Set out below are the distance to the site's neighbours and substitution energy of 11 point defects in crystals that contain manganese. Every value was calculated with MACE, using MACE-MPA-0.

```
crystal     crystal structure                      defect  mean distance to neighbours (Å)  substitution energy (eV)
MnCrAs                 P4/nmm   V-doped, cell of 24 atoms                            2.596                      -0.3
MnCuAs                   Pnma  Zn-doped, cell of 24 atoms                            2.807                       0.3
HfMnBe24                 C2/m  Ge-doped, cell of 26 atoms                            2.489                       1.1
MnCN2                    R-3m   P-doped, cell of 32 atoms                            1.655                       2.0
MnSiN2                 Pna2_1  Ga-doped, cell of 32 atoms                            1.939                       2.1
MnCoB4                   Pmm2  Ga-doped, cell of 24 atoms                            2.200                       2.4
MnCoSb           half-Heusler  Cu-doped, cell of 24 atoms                            2.619                       0.4
MnAl6                    Cmcm  Co-doped, cell of 28 atoms                            2.549                      -0.3
Mn2Fe2Co                 I4mm  Cu-doped, cell of 25 atoms                            2.506                       0.6
Mn3Ni3AsP2                P-6  Cu-doped, cell of 27 atoms                            2.339                       1.0
Mn2AlB2                  Cmmm   C-doped, cell of 25 atoms                            1.672                       1.7
```

- There is a general tendency for the substitution energy to be lower in those crystals whose distance to the site's neighbours is larger.
- The tendency does not hold for Ga-doped MnCoB4 and P-doped MnCN2. Although the distance to the site's neighbours of Ga-doped MnCoB4 is larger (2.200 Å as against 1.655 Å), its substitution energy of 2.4 eV is higher than the 2.0 eV of P-doped MnCN2.
- A mean substitution energy of 0.3 eV is found for the 3 crystals that contain arsenic, and one of 1.2 eV for the remaining crystals.

All defects considered are neutral. Their energies are taken with respect to exchange of atoms with the pure elements.